Below are shear modulus, bulk modulus, elastic constant C11 and elastic constant C44 of 9 crystals that contain phosphorus. The values come from CHGNet 0.3.0 calculations run in the chgnet package.

```
crystal	structure	shear modulus (GPa)	bulk modulus (GPa)	C11 (GPa)	C44 (GPa)
InNi2PO6	R3	51.63	177	266.56	43.1
BP	wurtzite	27.29	152	196.50	18.7
GaP	wurtzite	16.12	88	116.57	9.5
AlP	zinc blende	7.40	94	101.73	8.5
GaP	R-3m	16.49	59	87.34	12.8
LiZnP	half-Heusler	12.84	54	72.41	12.2
InP	zinc blende	15.86	44	62.52	17.6
Ga4As3P	P-43m	8.77	52	61.21	10.6
BaCd2P2	P-3m1	10.18	34	54.31	9.2
```

- Of all entries, InNi2PO6 shows the highest bulk modulus (177 GPa) and BaCd2P2 the lowest (34 GPa).
- Bulk modulus and elastic constant C11 tend to rise together: where bulk modulus is higher, elastic constant C11 is usually higher.
- The tendency does not hold for AlP and GaP (wurtzite). Despite a higher bulk modulus (94 GPa against 88 GPa), AlP has a lower elastic constant C11, 101.73 GPa against 116.57 GPa.